**The band gaps of crystals of space group R3m**

The following table gives calculated band gaps for 12 crystals of space group R3m. The calculations used LDA as implemented in CP2K. Before these calculations, the structures had been relaxed using PBEsol. The column for mean atomic mass reflects only the formula of each crystal, not any calculated property.

| crystal | band gap (eV) | mean atomic mass (u) |
|---|---|---|
| Co3Sn2SeS | 0.0 | 75 |
| Al2Ga2SbAs3 | 0.3 | 67 |
| GeSn4Te4Se | 0.2 | 114 |
| NaBiTe2 | 0.8 | 122 |
| Zn3Cd2O5 | 0.0 | 50 |
| AlBSbAs | 0.7 | 59 |
| VGaC2 | 0.5 | 36 |
| Mg4CdTe5 | 1.6 | 85 |
| Fe3Co3Si2 | 0.0 | 50 |
| Si3GeO8 | 4.9 | 24 |
| Al2GaInN4 | 1.1 | 37 |
| In2AsN | 0.0 | 80 |

Across the table, the mean atomic mass and the band gap vary without a recognizable connection.